Calculated volume per atom and density of states near the Fermi level for crystals that contain chromium

The data cover 10 crystals that contain chromium. For each one the table gives the volume per atom and density of states near the Fermi level. We calculated them with revTPSS, using VASP 6.6.1.

| crystal | structure | volume per atom (Å³) | DOS within 0.2 eV of the Fermi level (states/eV per atom) |
|---|---|---|---|
| Cr3Pt | P6_3/mmc | 12.297 | 1.18 |
| CrB4 | Pnnm | 7.228 | 0.07 |
| Cr3GaB4 | Pmmm | 8.552 | 0.53 |
| CrS | NiAs type | 14.035 | 0.67 |
| Cr3Pt | Pm-3n | 12.246 | 1.46 |
| TiNbCrN3 | P3m1 | 9.683 | 0.35 |
| Cr2AlC | P6_3/mmc | 10.839 | 0.79 |
| CrB | I4_1/amd | 8.149 | 0.51 |
| CrSb | NiAs type | 19.626 | 0.53 |
| TaCrN2 | P4/mmm | 9.875 | 0.45 |

- Among these crystals, the density of states near the Fermi level of Cr3Pt (Pm-3n) is highest, at 1.46 states/eV per atom. The density of states near the Fermi level of CrB4 is lowest, at 0.07 states/eV per atom.
- Crystals with a larger volume per atom mostly have a higher density of states near the Fermi level as well. There are exceptions.
- CrSb is an exception. Its volume per atom is larger than that of Cr3Pt (Pm-3n) (19.626 Å³ against 12.246 Å³). Yet its density of states near the Fermi level is lower: 0.53 states/eV per atom against 1.46 states/eV per atom.